# Effective electron mass and ionisation energy for a set of sheets that contain selenium

The effective electron mass and ionisation energy of 15 sheets that contain selenium are given in the table below. None of these values is measured: each was calculated with PBE+D3(BJ) in the unnamed plane-wave code.

| crystal | form | electron mass (mₑ) | ionisation energy (eV) |
|---|---|---|---|
| WSeS | 3 layers | 0.59 | 4.94 |
| MoSe2 | 2 layers | 0.63 | 5.04 |
| GaInTeSe | 2 layers | 0.17 | 5.16 |
| Sb4Se3S3 | 2 layers | 0.14 | 5.29 |
| GaInSe2 | 3 layers | 0.14 | 5.35 |
| In2Se3 | single layer | 0.20 | 5.42 |
| PtSnSe2S2 | single layer | 0.52 | 5.43 |
| Nb2SeS3Br4 | 2 layers | 1.05 | 5.45 |
| GaSe | 2 layers | 0.14 | 5.47 |
| Zr2HfSe6 | 2 layers | 0.34 | 5.47 |
| Bi2Se3 | 2 layers | 0.10 | 5.58 |
| ZnCd3Se4 | 2 layers | 0.23 | 5.88 |
| InSe | single layer | 0.18 | 5.99 |
| GaIn3Se3S | single layer | 0.19 | 6.04 |
| Sn2SeS3 | 3 layers | 0.39 | 6.41 |

Sn2SeS3 comes out with the highest ionisation energy in the table, 6.41 eV, whilst WSeS has the lowest ionisation energy, 4.94 eV. No clear trend links the ionisation energy to the effective electron mass in this set of results.